The table below lists the band gap, ionisation energy and electron affinity of 10 sheets that contain selenium, all calculated with r2SCAN in GPAW 26.7.0. The structures were not relaxed with the same method: that step was done earlier with r2SCAN+D3(BJ).

| crystal | form | band gap (eV) | ionisation energy (eV) | electron affinity (eV) |
|---|---|---|---|---|
| Hf2TeSeS2 | 2 layers | 0.3 | 5.19 | 4.9 |
| GaSe | 3 layers | 1.9 | 5.57 | 3.7 |
| MoTeSe | 2 layers | 1.2 | 5.67 | 4.4 |
| InSe | 3 layers | 1.3 | 5.76 | 4.5 |
| Bi2Se3 | 3 layers | 0.7 | 5.76 | 5.0 |
| NbSeSBr2 | single layer | 1.5 | 5.82 | 4.3 |
| HfSe2 | single layer | 1.0 | 5.90 | 4.9 |
| Pt2SnSe4S2 | 2 layers | 1.5 | 6.03 | 4.6 |
| AlSe | single layer | 2.3 | 6.06 | 3.7 |
| SnSe2 | parallel, Se over Sn | 0.9 | 6.31 | 5.4 |

The largest band gap in the table is that of AlSe, at 2.3 eV. At the other end stands Hf2TeSeS2, with 0.3 eV. If we order the crystals by band gap, the electron affinity mostly falls along the list. Not every pair follows this. Although Pt2SnSe4S2 has a larger band gap than MoTeSe (1.5 eV against 1.2 eV), its electron affinity is larger (4.6 eV against 4.4 eV).